Using FLEUR MaX-R8.1, the density of states near the Fermi level and Fermi velocity of 7 crystals that contain oxygen were calculated with revPBE. The results are tabulated below. The calculations were performed on structures relaxed in advance with PBE.

| crystal | structure | DOS within 0.2 eV of the Fermi level (states/eV per atom) | mean Fermi velocity (×10⁵ m/s) |
|---|---|---|---|
| CaCuO2 | P4/mmm | 0.181 | 6.571 |
| ZnSnO2 | P-6m2 | 0.186 | 5.159 |
| InCuO2 | P4mm | 0.372 | 4.877 |
| IrO2 | fluorite | 0.459 | 4.695 |
| ZnCuO2 | P-6m2 | 0.528 | 2.854 |
| NiO | rock salt | 0.442 | 2.659 |
| CoO | rock salt | 1.973 | 1.013 |

In general, the Fermi velocity is lower where the density of states near the Fermi level is higher. One exception is given by IrO2 and NiO, with values of density of states near the Fermi level of 0.459 states/eV per atom and 0.442 states/eV per atom and values of Fermi velocity of 4.695 ×10⁵ m/s and 2.659 ×10⁵ m/s. Here the crystal with the higher density of states near the Fermi level, IrO2, has the higher Fermi velocity.